### Work function and surface energy for films with (100) faces that contain germanium: calculated values

The table below gives the work function and surface energy of 8 films with (100) faces that contain germanium, as calculated with PBE in CP2K 2026.2.

\begin{tabular}{lrrrr}
\hline
crystal & crystal structure & film & work function (eV) & surface energy (J/m²) \\
\hline
NiIrSiGe(100) & Pmn2\_1 & 3.5 Å & 4.67 & 1.32 \\
Co2SiGe(100) & P2\_1 & 13.6 Å & 4.48 & 1.42 \\
MoSiGe(100) & I4mm & 8.2 Å & 4.68 & 2.23 \\
PdPtSiGe(100) & Pmn2\_1 & 7.2 Å & 4.55 & 1.27 \\
LaSiGe(100) & I-4m2 & 6.4 Å & 3.43 & 0.88 \\
PtGe2(100) & Pnnm & 5.8 Å & 4.62 & 1.44 \\
NiPtGe2(100) & Pmn2\_1 & 5.5 Å & 4.38 & 1.25 \\
NaAlGe(100) & P4/nmm & 6.3 Å & 3.58 & 0.61 \\
\hline
\end{tabular}

Where the surface energy is higher, the work function is mostly larger too. Against this tendency, Co2SiGe(100) has a higher surface energy than NiIrSiGe(100) (1.42 J/m² against 1.32 J/m²) and still a smaller work function (4.48 eV against 4.67 eV). Of all crystals listed, MoSiGe(100) has the largest work function, at 4.68 eV, and LaSiGe(100) the smallest, at 3.43 eV.